This table holds bulk modulus, shear modulus and mean nearest-neighbour distance for 10 crystals of three elements. The values come from PET-OMAD-S+D3(BJ) calculations run in UPET 0.3.1. The mean atomic mass needs no calculation, since the formula already fixes it.

\begin{tabular}{lrrrrr}
\hline
crystal & structure & mean atomic mass (u) & bulk modulus (GPa) & shear modulus (GPa) & mean nearest-neighbour distance (Å) \\
\hline
Si3GeO8 & R-3 & 23.7 & 310 & 208.5 & 1.8037 \\
YSc2N3 & I4/mmm & 36.8 & 192 & 153.6 & 2.1971 \\
YInN2 & I4\_1/amd & 57.9 & 170 & 99.7 & 2.2829 \\
W4Te3Se5 & P3m1 & 126.1 & 72 & 45.8 & 2.5633 \\
Zn4SeS3 & P3m1 & 54.6 & 78 & 31.4 & 2.3108 \\
AlIO & Pmmn & 56.6 & 53 & 30.8 & 2.1421 \\
Al3In2As5 & Imm2 & 68.5 & 66 & 30.0 & 2.4658 \\
In5BiSb4 & R3m & 127.0 & 42 & 19.5 & 2.7957 \\
Cd6SeS5 & P-4m2 & 76.1 & 63 & 14.7 & 2.5096 \\
BaSeS & Cc & 82.8 & 36 & 8.3 & 2.5781 \\
\hline
\end{tabular}

In most pairs, the crystal with the higher shear modulus also has the higher bulk modulus. W4Te3Se5 and Zn4SeS3 go against this. The shear modulus is 45.8 GPa for W4Te3Se5 and 31.4 GPa for Zn4SeS3, while the bulk modulus is 72 GPa for W4Te3Se5 and 78 GPa for Zn4SeS3, so W4Te3Se5 has the lower bulk modulus despite its higher shear modulus. For the bulk modulus, the two ends of the table are BaSeS at 36 GPa and Si3GeO8 at 310 GPa.